Computed density and mean nearest-neighbour distance for crystals of space group P-3m1

Listed below are the density and mean nearest-neighbour distance of 13 crystals of space group P-3m1, as calculated with r2SCAN in VASP 6.6.1. The column for mean atomic mass comes straight from the formula of each crystal, not from the calculations. Not all of the crystals here are known to be makeable, and calculations like these cannot show it. Some exist only on paper.

```
crystal	density (g/cm³)	mean atomic mass (u)	mean nearest-neighbour distance (Å)
AuPd	15.4	152	2.7247
Sn2PbTe3	6.9	138	3.2006
Ag2Au3Pd4Sn3	12.4	132	2.7718
PdPtSe2	10.2	115	2.6300
Sn2PbSe3	6.7	114	3.0234
Rb2AgI3	4.4	110	3.4024
Ag3Bi2AsSe6	7.5	108	2.8500
CoNiTe2	8.7	93	2.6134
Sn2PbS3	5.9	90	2.9214
Ti2W2SiC3	9.5	66	2.1947
YAl2Si2	3.3	40	2.5896
CoNi2Si6	5.0	38	2.2902
NaLiB2C2	2.5	13	1.8994
```

Of all entries, Rb2AgI3 has the largest mean nearest-neighbour distance (3.4024 Å) and NaLiB2C2 the smallest (1.8994 Å). Sorting by mean nearest-neighbour distance brings out a trend: the mean atomic mass is mostly higher where the mean nearest-neighbour distance is larger, even if not in every case. For Rb2AgI3 and AuPd the tendency is reversed: mean nearest-neighbour distance 3.4024 Å against 2.7247 Å, mean atomic mass 110 u against 152 u, so Rb2AgI3 has the larger mean nearest-neighbour distance but the lower mean atomic mass. In the series Sn2PbS3 2.9214 Å, Sn2PbSe3 3.0234 Å, Sn2PbTe3 3.2006 Å, only one element changes, moving down its group, and the mean nearest-neighbour distance rises step by step.